### The defect formation energy and density of states near the Fermi level of hydrogen interstitials in crystals that contain nitrogen

Here we compare 11 hydrogen interstitials in crystals that contain nitrogen by their defect formation energy and density of states near the Fermi level. The values are not measured but calculated, with r2SCAN in GPAW.

| crystal | crystal structure | defect | defect formation energy (eV) | DOS within 0.4 eV of the Fermi level (states/eV per atom) |
|---|---|---|---|---|
| MgRuN2 | R3m | H interstitial, cell of 29 atoms | -0.5 | 0.405 |
| Ti2N | P4_2/mnm | H interstitial, cell of 25 atoms | -0.5 | 0.446 |
| HfWCN | P3m1 | H interstitial, cell of 37 atoms | -0.4 | 0.324 |
| ZrN | NiAs type | H interstitial, cell of 37 atoms | 0.5 | 0.245 |
| SrN2 | I4/mmm | H interstitial, cell of 25 atoms | 0.7 | 0.499 |
| ZrNb3C2N2 | P3m1 | H interstitial, cell of 33 atoms | 0.8 | 0.338 |
| CaN2 | I4/mmm | H interstitial, cell of 25 atoms | 0.8 | 0.439 |
| Zr2TaC2N | I4/mmm | H interstitial, cell of 31 atoms | 1.4 | 0.252 |
| Zr2HfCN2 | P3m1 | H interstitial, cell of 25 atoms | 1.5 | 0.280 |
| TaWN2 | Pmm2 | H interstitial, cell of 33 atoms | 1.8 | 0.380 |
| TiN | rock salt | H interstitial, cell of 33 atoms | 2.5 | 0.399 |

With a density of states near the Fermi level of 0.446 states/eV per atom, the H interstitial in Ti2N is very close to the H interstitial in CaN2, at 0.439 states/eV per atom. The defect formation energy is another matter: -0.5 eV for the H interstitial in Ti2N, 0.8 eV for the H interstitial in CaN2. Ordering the crystals by density of states near the Fermi level does not bring any evident order to their defect formation energy. The defect energies are for neutral defects, with atoms exchanged with the pure elements.